Here 9 crystals of space group P3m1 that contain carbon are set out with their formation energy and lattice parameter a. None of these figures is measured: each was computed with RPBE in VASP.

| crystal | formation energy (eV/atom) | a (Å) |
|---|---|---|
| HfSiC2 | -0.1541 | 3.3437 |
| TiSiC2 | -0.1818 | 3.2235 |
| Ta3NbC2 | -0.6300 | 3.1402 |
| Si3Sn2C3 | 0.5571 | 3.5453 |
| TaNbC | -0.5834 | 3.1499 |
| TiTaC | -0.6244 | 3.1019 |
| TaVC | -0.5347 | 3.0422 |
| Ta3MoC2 | -0.5298 | 3.1268 |
| ZrSiC2 | -0.1083 | 3.3525 |

Crystals with a larger lattice parameter a tend, on the whole, to have a higher formation energy as well. Compare Ta3NbC2 with TaVC: Ta3NbC2 has the larger lattice parameter a, 3.1402 Å as against 3.0422 Å, and yet its formation energy (-0.6300 eV/atom) is lower than that of TaVC (-0.5347 eV/atom). A further case runs against the trend. For TaNbC the lattice parameter a is 3.1499 Å and for Ta3MoC2 it is 3.1268 Å, so TaNbC has the larger lattice parameter a. Even so, the formation energy of TaNbC, -0.5834 eV/atom, is lower than the -0.5298 eV/atom of Ta3MoC2. No crystal in the table exceeds the lattice parameter a of Si3Sn2C3, which is 3.5453 Å, and none falls below that of TaVC, which is 3.0422 Å. Consider the crystals that differ only in one element taken from the same group: TiSiC2 3.2235 Å, ZrSiC2 3.3525 Å, HfSiC2 3.3437 Å. The lattice parameter a goes up at some steps and down at others. Taking the 5 crystals that contain tantalum on their own, we find a mean lattice parameter a of 3.1122 Å. For the remainder the mean is 3.3662 Å.